Survey of density of states near the Fermi level, work function and mean nearest-neighbour distance across films that contain platinum

Listed below are the density of states near the Fermi level, work function and mean nearest-neighbour distance of 11 films that contain platinum, as obtained from calculations at the PBE level with the unnamed plane-wave code.

| crystal | crystal structure | film | DOS within 0.2 eV of the Fermi level (states/eV per atom) | work function (eV) | mean nearest-neighbour distance (Å) |
|---|---|---|---|---|---|
| Ti2AlPt2Si3(010) | – | 9 Å, Al at the surface | 0.6 | 4.5 | 2.4469 |
| AuPtSn2(11-20) | P-3m1 | 6.4 Å | 0.6 | 4.3 | 2.7254 |
| VNiPt(010) | Imm2 | 7.3 Å | 1.3 | 4.6 | 2.5061 |
| Al3Ni2Pt2Ge3(11-20) | – | 8 Å, Ge at the surface | 0.4 | 4.7 | 2.4661 |
| Pt2W10Si15Ge3(010) | – | 12 Å, Pt at the surface | 0.5 | 4.7 | 2.5737 |
| GaHg2PtPb2(11-20) | R-3m | 4.7 Å | 0.5 | 3.8 | 2.7568 |
| PtSn3Te8(10-10) | P-3m1 | 11.1 Å | 0.6 | 4.9 | 2.8749 |
| MnPtTe2(10-10) | P-3m1 | 7.4 Å | 0.4 | 4.7 | 2.6937 |
| NiPtSi(11-20) | P3m1 | 7.8 Å | 0.6 | 4.9 | 2.3138 |
| Ti2Pt6Si3Ge(100) | – | 8 Å, Ti at the surface | 0.5 | 4.6 | 2.4788 |
| Ni3Pt(111) | – | 8 Å, Pt at the surface | 1.7 | 5.2 | 2.5424 |

No consistent tendency in the work function can be read from the density of states near the Fermi level for this set of crystals. Crystals that contain nickel, 4 in number, show a mean work function of 4.8 eV, while the others show 4.5 eV.